**A comparison of band gap, ionisation energy and surface energy among films that contain hydrogen**

This section collects the band gap, ionisation energy and surface energy of 6 films that contain hydrogen. Every value was obtained from PBE calculations carried out in the unnamed plane-wave code.

```json
[
  {"crystal": "CaH2(100)", "crystal structure": "Pnma", "film": "14.8 Å", "band gap (eV)": 3.130, "ionisation energy (eV)": 5.35, "surface energy (J/m²)": 0.538},
  {"crystal": "RbBH4(001)", "crystal structure": "F-43m", "film": "17.4 Å", "band gap (eV)": 5.640, "ionisation energy (eV)": 6.55, "surface energy (J/m²)": 0.089},
  {"crystal": "InHO2(100)", "crystal structure": "Pmn2_1", "film": "11.7 Å", "band gap (eV)": 1.488, "ionisation energy (eV)": 6.34, "surface energy (J/m²)": 1.115},
  {"crystal": "LaHS(100)", "crystal structure": "P4/nmm", "film": "12.2 Å", "band gap (eV)": 0.783, "ionisation energy (eV)": 3.81, "surface energy (J/m²)": 0.901},
  {"crystal": "NaHClF(11-20)", "crystal structure": "R3m", "film": "10.2 Å", "band gap (eV)": 4.799, "ionisation energy (eV)": 6.94, "surface energy (J/m²)": 0.116},
  {"crystal": "AgHF2(10-10)", "crystal structure": "R-3m", "film": "5.6 Å", "band gap (eV)": 1.111, "ionisation energy (eV)": 6.45, "surface energy (J/m²)": 0.224}
]
```

On the whole, the ionisation energy runs against the surface energy, with crystals of higher surface energy mostly showing a lower ionisation energy. A counterexample is provided by InHO2(100), whose surface energy of 1.115 J/m² is higher than the 0.538 J/m² of CaH2(100), while its ionisation energy of 6.34 eV is higher than that of CaH2(100), which is 5.35 eV.